### Lattice parameter a and density computed for a set of crystals with the cubic Laves structure

Using PBE in VASP, we computed the lattice parameter a and density of 17 crystals with the cubic Laves structure. The table summarizes these results. The mean atomic mass is not a computed result. It follows directly from the chemical formula.

| crystal | a (Å) | mean atomic mass (u) | density (g/cm³) |
|---|---|---|---|
| K2Sm | 10.523 | 76.2 | 2.6 |
| Ba2Al | 10.143 | 100.5 | 3.8 |
| IrPb2 | 8.580 | 202.2 | 12.8 |
| SbAs2 | 8.117 | 90.5 | 6.7 |
| Zr2Nb | 8.023 | 91.8 | 7.1 |
| Si2I | 8.007 | 61.0 | 4.7 |
| SrRe2 | 7.829 | 153.3 | 12.7 |
| YZn2 | 7.742 | 73.2 | 6.3 |
| ZnW2 | 7.494 | 144.4 | 13.7 |
| Si2Ge | 7.333 | 42.9 | 4.3 |
| LiRe2 | 7.326 | 126.5 | 12.8 |
| ScSi2 | 7.194 | 33.7 | 3.6 |
| Al2Ni | 7.052 | 37.6 | 4.3 |
| Ni2Cl | 7.043 | 50.9 | 5.8 |
| B2As | 6.291 | 32.2 | 5.2 |
| NaB2 | 6.050 | 14.9 | 2.7 |
| MnC2 | 5.804 | 26.3 | 5.4 |

A higher mean atomic mass usually goes with a larger lattice parameter a in this set. SrRe2 and K2Sm form an exception. SrRe2 leads in mean atomic mass, with 153.3 u against 76.2 u. Its lattice parameter a is smaller nonetheless, with 7.829 Å against 10.523 Å. The lattice parameter a spans from 5.804 Å for MnC2 to 10.523 Å for K2Sm.